## Results for crystals that contain phosphorus: effective electron mass, minimum direct gap, density and mean nearest-neighbour distance

Calculations with rev-vdW-DF2, carried out in VASP, gave the effective electron mass, minimum direct gap, density and mean nearest-neighbour distance of 11 crystals that contain phosphorus shown in the table.

| crystal | structure | electron mass (mₑ) | minimum direct gap (eV) | density (g/cm³) | mean nearest-neighbour distance (Å) |
|---|---|---|---|---|---|
| CdPTe3 | R-3 | 0.2 | 0.501 | 5.8 | 2.55 |
| GePSe3 | C2/m | 0.2 | 0.830 | 4.4 | 2.35 |
| GaB5P2N4 | Cm | 0.9 | 1.416 | 2.6 | 1.58 |
| AsPO4 | Pnma | 1.2 | 4.743 | 3.8 | 1.60 |
| P2S3 | Pnma | 0.3 | 0.888 | 2.6 | 2.16 |
| Ge2PBr | Pmn2_1 | 0.4 | 1.173 | 4.5 | 2.50 |
| MnPO3 | C2/m | 2.4 | 2.182 | 3.7 | 1.69 |
| SiGeP2 | R3m | 0.4 | 1.529 | 2.9 | 2.29 |
| Al2B3PN4 | Cm | 0.8 | 1.235 | 2.6 | 1.54 |
| MnPSe3 | R-3 | 2.2 | 0.897 | 4.8 | 2.33 |
| ZnPS3 | C2/m | 0.3 | 2.369 | 3.2 | 2.15 |

The minimum direct gap ranged from 0.501 eV for CdPTe3 to 4.743 eV for AsPO4. The mean nearest-neighbour distance tended to be smaller where the minimum direct gap was larger, with some exceptions.

An exception was ZnPS3, whose minimum direct gap of 2.369 eV exceeded the 1.235 eV of Al2B3PN4, while its mean nearest-neighbour distance of 2.15 Å was larger than the 1.54 Å of Al2B3PN4. A further exception was found for Ge2PBr and P2S3. Although the minimum direct gap of Ge2PBr was larger (1.173 eV vs. 0.888 eV), its mean nearest-neighbour distance of 2.50 Å was larger than the 2.16 Å of P2S3.